This table lists the density, minimum direct gap and volume per atom of 19 crystals that contain tantalum, which I calculated with MS2 in VASP.

```
crystal,density (g/cm³),minimum direct gap (eV),volume per atom (Å³)
TaSbO5 (P2/m),7.43,1.99,12.22
TaInSn2O6 (P4/mmm),7.69,1.71,13.58
TaAlSn2O6 (P4/mmm),7.55,1.12,11.91
Li2TaVO6 (P4/m),5.46,1.31,10.39
Ta2MoO8 (Cmm2),6.39,1.77,13.84
K2SrTa2O7 (I4/mmm),6.14,2.72,14.42
Li2TaAsO6 (P4/m),5.95,2.10,10.20
LiTa2AgO6 (R3),8.27,2.51,11.50
NaTaO3 (cubic perovskite),6.81,3.23,12.29
Sr2TaAlO6 (Fm-3m),6.75,3.83,11.79
Li2TaSbO6 (P4/m),6.12,3.07,11.19
Ba2ScTaO6 (Pmm2),7.05,1.77,14.05
K2TaNbO6 (Fm-3m),5.76,1.92,12.93
ScTaSn2O6 (P4/mmm),7.03,1.53,13.21
TaNbAg2O6 (R-3),7.97,1.56,12.20
TaAlPb2O6 (P4/mmm),9.81,1.50,12.16
TaVO5 (P2/m),6.60,0.90,11.21
Ba2TaBiO6 (Pmm2),7.19,2.39,17.56
Ta2O5 (I4/mmm),5.57,1.83,18.83
```

Across this table, the density shows no clear dependence on the minimum direct gap. The minimum direct gap is largest for Sr2TaAlO6, at 3.83 eV, and smallest for TaVO5, at 0.90 eV. I split the table into the 3 crystals that contain tin and the others. The mean minimum direct gap is 1.45 eV for the first group and 2.15 eV for the second.